Below are 18 crystals of space group P3m1 that contain oxygen. The formation energy and mean nearest-neighbour distance shown for them are PBEsol results from VASP. One column is different. The mean atomic mass comes from the formula, not from the calculations.

| crystal | mean atomic mass (u) | formation energy (eV/atom) | mean nearest-neighbour distance (Å) |
|---|---|---|---|
| AlIn3C2O2 | 53.43 | −0.253 | 2.0906 |
| CoHg5O6 | 96.49 | −0.272 | 2.0825 |
| AuBiO2 | 109.49 | −0.359 | 2.2210 |
| ZnCoSeO | 54.82 | −0.401 | 2.0644 |
| Ni2SO | 41.36 | −0.463 | 1.9637 |
| Al2Ga2SiCO2 | 33.19 | −0.608 | 1.9788 |
| MgCdHg4O6 | 86.26 | −0.745 | 2.1416 |
| CdCoO2 | 50.84 | −0.762 | 2.0098 |
| ZnCd2CuO4 | 52.22 | −0.919 | 2.0375 |
| SiGePb2O8 | 53.59 | −1.147 | 1.7986 |
| MgCd3Sn4O8 | 60.27 | −1.280 | 2.0965 |
| AlCdCuO3 | 41.82 | −1.490 | 2.0482 |
| MgZnGeO3 | 35.05 | −1.593 | 1.9995 |
| Mg3Zn5O8 | 32.99 | −1.949 | 1.9729 |
| WSi2GeO8 | 36.72 | −2.169 | 1.6951 |
| Mg3CdO4 | 31.17 | −2.255 | 1.9948 |
| BaSr4Ta2Nb2O15 | 53.15 | −3.096 | 2.0610 |
| CeYO3 | 55.40 | −3.469 | 2.2998 |

Now compare the mean nearest-neighbour distance with the mean atomic mass. Crystals whose mean nearest-neighbour distance is larger mostly have a higher mean atomic mass too. This is a tendency, not a strict rule. Compare AlCdCuO3 with SiGePb2O8. The mean nearest-neighbour distance is 2.0482 Å for AlCdCuO3 and 1.7986 Å for SiGePb2O8. The mean atomic mass is 41.82 u for AlCdCuO3 and 53.59 u for SiGePb2O8. So here the trend breaks, since the mean atomic mass of AlCdCuO3 is lower. In the table, CeYO3 has the largest mean nearest-neighbour distance. That value is 2.2998 Å. At the other end sits WSi2GeO8, with 1.6951 Å. Take CoHg5O6 and ZnCoSeO. The mean nearest-neighbour distance barely differs, 2.0825 Å versus 2.0644 Å. The mean atomic mass does differ, 96.49 u versus 54.82 u.